# Work function, maximum atomic spin moment and surface energy across films with (101) faces

Here are 13 films with (101) faces with their work function, maximum atomic spin moment and surface energy. The values come from PBEsol calculations run in VASP 6.6.1.

```
crystal        crystal structure    film  work function (eV)  max. spin moment of an atom (μB)  surface energy (J/m²)
EuCo2As2(101)             I4/mmm  11.1 Å                4.57                             6.520                    1.3
NdCo2Ge2(101)             I4/mmm   7.3 Å                4.51                             3.143                    1.7
FePt(101)                 P4/mmm   8.7 Å                5.14                             3.001                    2.1
MnSn2(101)                I4/mcm   4.1 Å                4.31                             2.887                    0.9
FeNi(101)                 P4/mmm  10.1 Å                5.04                             2.728                    2.5
RbFe2Bi2(101)             I4/mmm  10.5 Å                3.01                             2.485                    0.6
FeBi2(101)                I4/mcm   6.5 Å                4.16                             2.443                    0.5
FeSn2(101)                I4/mcm  10.2 Å                4.23                             2.052                    0.9
Al5Co4Ru(101)             P4/mmm  11.2 Å                4.18                             1.431                    3.0
PaBr4(101)              I4_1/amd   5.9 Å                4.69                             1.009                    0.0
CoSn2(101)                I4/mcm   4.1 Å                4.48                             0.510                    1.0
LaCo2As2(101)             I4/mmm   3.7 Å                4.62                             0.389                    1.2
SrCo2P2(101)              I4/mmm   7.1 Å                4.23                             0.000                    1.3
```

EuCo2As2(101) has the largest maximum atomic spin moment in the table at 6.520 μB, and SrCo2P2(101) the smallest at 0.000 μB. Surface energy and maximum atomic spin moment show no clear connection in this set of crystals.